# Calculated Young's modulus and density of crystals of space group C2/m that contain nitrogen

Below are 11 crystals of space group C2/m that contain nitrogen with their Young's modulus and density, all computed with PET-OMat-S using UPET.

| crystal | Young's modulus (GPa) | density (g/cm³) |
|---|---|---|
| Ti5CN4 | 419.32 | 5.2 |
| ZrTi7N8 | 370.97 | 5.6 |
| Ti5Nb2N7 | 360.53 | 6.2 |
| YSc2N3 | 319.69 | 4.8 |
| Sc3AlIn2N6 | 292.37 | 5.7 |
| TaNb4N5 | 278.02 | 9.3 |
| Al2Ga3InN6 | 274.40 | 6.4 |
| ZrTaNb4N6 | 271.84 | 9.0 |
| Y2ScInN4 | 244.76 | 6.0 |
| YInN2 | 222.71 | 6.9 |
| Ni3RuN | 165.60 | 9.0 |

Sorting by density roughly reverses the order by Young's modulus, with lower Young's moduli mostly among crystals of higher density. The tendency fails for TaNb4N5 compared with Y2ScInN4. Its density is higher (9.3 g/cm³ against 6.0 g/cm³), but its Young's modulus is higher (278.02 GPa against 244.76 GPa). The highest density belongs to TaNb4N5, at 9.3 g/cm³, and the lowest density to YSc2N3, at 4.8 g/cm³.